Calculated shear modulus and longitudinal speed of sound for 18 crystals of four elements. Method: PBE. Code: VASP 6.6.1.

```
crystal,shear modulus (GPa),longitudinal speed of sound (km/s)
Ag6MoSiO8 (R3),10.97,3.159
AlCuAsBr (I2_12_12_1),13.47,3.359
Mg2HgTe2S (P3m1),13.96,3.461
CdHg3SeS3 (Amm2),15.33,3.220
Rb2CdHgF6 (Fm-3m),17.07,3.796
Zn2Cd2TeSe3 (Pmm2),18.98,3.681
NaLaAsI (P4/mmm),22.07,3.769
Zn5TeSe3S (Imm2),26.48,4.265
BaTiSO2 (Pm),28.69,4.577
Al3InSb2As2 (Pmm2),30.17,4.631
GeSnSeS (P4/mmm),32.45,4.345
Al6Cd4SO12 (I-43m),33.78,6.062
Al2Ga2SbAs3 (Pm),36.73,4.938
Ga2In2AsP3 (Cmm2),37.07,4.957
YPbPSe (P4/mmm),38.81,4.263
Ba2BiSbO6 (Fm-3m),58.82,5.258
YAl2InO6 (R3),76.36,7.274
Ba4TiSn3O12 (Im-3m),91.86,6.287
```

YAl2InO6 has the highest longitudinal speed of sound in the table, 7.274 km/s. Ag6MoSiO8 has the lowest, 3.159 km/s. Crystals with a higher shear modulus mostly have a higher longitudinal speed of sound too. Not without exceptions. Not all pairs follow. For YPbPSe, shear modulus is 38.81 GPa and longitudinal speed of sound is 4.263 km/s. For Al3InSb2As2, shear modulus is 30.17 GPa and longitudinal speed of sound is 4.631 km/s. So the higher shear modulus comes with the lower longitudinal speed of sound here. Split the table. The 6 crystals that contain oxygen have a mean longitudinal speed of sound of 5.436 km/s. The remaining ones have 4.057 km/s.